Here we summarize MACE-MPA-0 calculations in MACE of the change in volume per atom and substitution energy for 14 point defects in crystals that contain arsenic.

```
crystal        crystal structure                                                                defect  change in volume (%)  substitution energy (eV)
AlInAs2                    P-4m2                                            Sn-doped, cell of 32 atoms                 1.559                      1.25
Cd3As2                  P4_2/nmc                                            Te-doped, cell of 40 atoms                 1.244                     −0.47
Ga2AgAsSe2                 I-4m2                                            Sn-doped, cell of 30 atoms                 1.421                      0.63
CdSiAs2                    I-42d                                            Ag-doped, cell of 32 atoms                −0.265                      0.65
Ga4Sb3As                     R3m                                            Si-doped, cell of 32 atoms                −0.653                      0.82
CdAs2                     I4_122                                            Na-doped, cell of 24 atoms                 1.256                     −0.58
ZnSnAs2                    I-42d                                            Ga-doped, cell of 32 atoms                −1.129                     −0.32
Ga5BAs6                     Pmm2                                            Si-doped, cell of 24 atoms                −0.356                      1.06
In2SbAs                      R3m                                            Se-doped, cell of 28 atoms                −0.807                     −0.66
GaAs                    wurtzite                                            Al-doped, cell of 48 atoms                −0.039                     −0.29
Ga2AsP                     P-4m2                                             S-doped, cell of 32 atoms                 0.133                     −0.17
BaTi2As2O                 P4/mmm                                             N-doped, cell of 24 atoms                −0.600                      2.37
Al4Ga2Sb3As2P                 Pm                                            Si-doped, cell of 24 atoms                −0.785                      0.78
Ga3As2P                     P3m1  Se-doped, +0.5% biaxial strain in the (0001) plane, cell of 24 atoms                 0.585                     −0.07
```

In this table, N-doped BaTi2As2O has the highest substitution energy, at 2.37 eV, and Se-doped In2SbAs the lowest, at −0.66 eV. We see no clear trend linking the change in volume per atom to the substitution energy in this set.